I ran 14 crystals of four elements through SevenNet at the SevenNet-l3i5 level. The table gives their mean nearest-neighbour distance, Debye temperature, minimum optical phonon frequency and shear modulus.

```
crystal,mean nearest-neighbour distance (Å),elastic Debye temperature (K),min. optical phonon at Γ (cm⁻¹),shear modulus (GPa)
Mg6TeSO12 (R-3),1.8878,618.0,95,64.7
AlGaInN3 (P2_1),1.9606,541.0,116,80.2
GaBiTeO6 (P312),2.0121,400.3,95,56.6
ScZnInO4 (R3m),2.0540,439.7,79,50.4
Li4NbZn3O8 (R-3m),2.0693,388.2,-39,28.9
CaTaNb2O6 (Amm2),2.0705,357.6,44,40.5
ScAlGaN3 (Imm2),2.0762,681.9,103,99.1
AlGa2P2N (Imm2),2.1700,407.1,85,39.1
CsLiTa2O6 (P4/mmm),2.1874,504.2,-218,96.9
BaHf2SnO6 (P4/mmm),2.2526,423.2,-126,78.3
AlGa2InS6 (Cm),2.3224,251.5,49,16.2
Mg4TeSeS2 (P3m1),2.5288,276.9,40,17.6
Zr2ZnNiGe2 (Immm),2.6080,329.7,92,47.7
NaLiY2Se4 (Cm),2.8108,258.1,64,22.7
```

There is a rough trend. A higher shear modulus mostly comes with a higher Debye temperature. The trend breaks for CsLiTa2O6 and Mg6TeSO12. Their shear moduli are 96.9 GPa and 64.7 GPa, their Debye temperatures 504.2 K and 618.0 K. So CsLiTa2O6 has the higher shear modulus but a lower Debye temperature. The 3 crystals that contain nitrogen have a mean shear modulus of 72.8 GPa. The others average 47.3 GPa. If a phonon frequency in the table is negative, read it as imaginary. That tells us the structure is unstable in this form.